# Crystals of space group Pm-3m and their minimum optical phonon frequency, shear modulus and elastic constant C12

We calculated the minimum optical phonon frequency, shear modulus and elastic constant C12 of 16 crystals of space group Pm-3m with PET-OMat-S, using UPET 0.3.1. The results are given in the table.

```
crystal,min. optical phonon at Γ (cm⁻¹),shear modulus (GPa),C12 (GPa)
Ni3NCl3,-194.53,40.25,63.31
SrCo3O4,-173.56,64.27,84.28
Re3SnC,-114.24,66.91,177.23
Cd4Te3S,-85.01,23.06,29.13
CoRu3Si8,-75.96,43.72,132.61
ZnCd3N,-43.72,10.10,47.98
Sc3AlGe,-31.85,38.15,7.00
Cu3SbTe4,40.63,20.55,32.51
Gd3SbC,80.99,49.72,29.17
Ni3HgC,109.82,55.27,135.98
Fe3HgC,126.92,65.33,114.86
Ti3InN4,132.24,121.70,142.80
LiNi3C,135.26,64.14,83.01
Ti3NbN4,149.68,146.89,136.52
Ti3CdC,154.57,97.85,64.82
Mg3H3N,178.27,66.32,39.25
```

The highest elastic constant C12 in the table is that of Re3SnC, 177.23 GPa. The lowest is that of Sc3AlGe, 7.00 GPa. Where the shear modulus is higher, the elastic constant C12 is usually higher too. Compare Mg3H3N and CoRu3Si8. The shear modulus is 66.32 GPa for Mg3H3N and 43.72 GPa for CoRu3Si8. The elastic constant C12 of Mg3H3N, 39.25 GPa, is nevertheless lower than that of CoRu3Si8, 132.61 GPa. The shear modulus of Fe3HgC (65.33 GPa) is close to that of Mg3H3N (66.32 GPa). The elastic constant C12, however, is 114.86 GPa for Fe3HgC and 39.25 GPa for Mg3H3N. Negative values in the table denote imaginary phonon frequencies. An imaginary frequency shows that the structure is not stable in this form.